# Calculated basal-plane thermal expansion coefficient at 300 K and entropy at 298 K, crystals of space group P6_3/mmc

I computed basal-plane thermal expansion coefficient at 300 K and entropy at 298 K for 8 crystals of space group P6_3/mmc with PBEsol, using VASP 6.6.1. The results are in the table. The mean atomic mass is not a calculated result. It follows from the formula.

```
crystal  basal-plane thermal expansion coefficient at 300 K (×10⁻⁶/K)  entropy at 298 K (J/(K·mol of atoms))  mean atomic mass (u)
C                                                                   1                                      2                    12
Si                                                                  2                                     20                    28
BaO                                                                 5                                     35                    77
Sn                                                                  4                                     44                   119
BaAgAs                                                             14                                     45                   107
BaAgSb                                                             13                                     48                   122
BaAuSb                                                             12                                     49                   152
BaAgBi                                                             15                                     52                   151
```

The basal-plane thermal expansion coefficient at 300 K is largest for BaAgBi, with 15 ×10⁻⁶/K, and smallest for C, with 1 ×10⁻⁶/K. A higher entropy at 298 K tends to go with a larger basal-plane thermal expansion coefficient at 300 K, though not in every case. One exception: BaAuSb has a higher entropy at 298 K than BaAgAs, 49 J/(K·mol of atoms) against 45 J/(K·mol of atoms), but its basal-plane thermal expansion coefficient at 300 K is smaller, 12 ×10⁻⁶/K against 14 ×10⁻⁶/K.